Below are 10 crystals that contain hafnium with their maximum zone-centre phonon frequency without LO shift, formation energy and volume per atom. All values come from SevenNet-l3i5 calculations run in SevenNet.

| crystal | structure | max. phonon at Γ, no LO shift (cm⁻¹) | formation energy (eV/atom) | volume per atom (Å³) |
|---|---|---|---|---|
| Ba3Hf3Al2As2 | P-4m2 | 266.8 | 0.01 | 37.699 |
| HfSi3S8 | C2/m | 490.1 | -0.56 | 19.133 |
| Hf2TiC3 | P-3m1 | 638.1 | -0.94 | 11.802 |
| Zr2HfCN2 | Immm | 572.2 | -1.51 | 12.404 |
| HfTiN2 | P-6m2 | 738.6 | -1.69 | 10.631 |
| Sr2HfPbO6 | P4/mmm | 716.6 | -2.49 | 14.925 |
| HfSnO4 | P-4m2 | 661.3 | -2.49 | 11.685 |
| Ba3HfTi2O9 | P4/mmm | 661.3 | -3.17 | 13.748 |
| Sr2HfTiO6 | Pmm2 | 741.0 | -3.25 | 13.405 |
| Zr3HfO8 | P1 | 721.4 | -3.40 | 12.101 |

The maximum zone-centre phonon frequency without LO shift mostly runs against the formation energy. A crystal whose formation energy is higher usually has a lower maximum zone-centre phonon frequency without LO shift. Compare HfTiN2 and Ba3HfTi2O9: the formation energy of HfTiN2 is higher (-1.69 eV/atom against -3.17 eV/atom), while its maximum zone-centre phonon frequency without LO shift of 738.6 cm⁻¹ is higher than the 661.3 cm⁻¹ of Ba3HfTi2O9. The 5 crystals that contain oxygen have a mean formation energy of -2.96 eV/atom, the others one of -0.94 eV/atom. At the two ends of the formation energy range are Ba3Hf3Al2As2, with 0.01 eV/atom, and Zr3HfO8, with -3.40 eV/atom.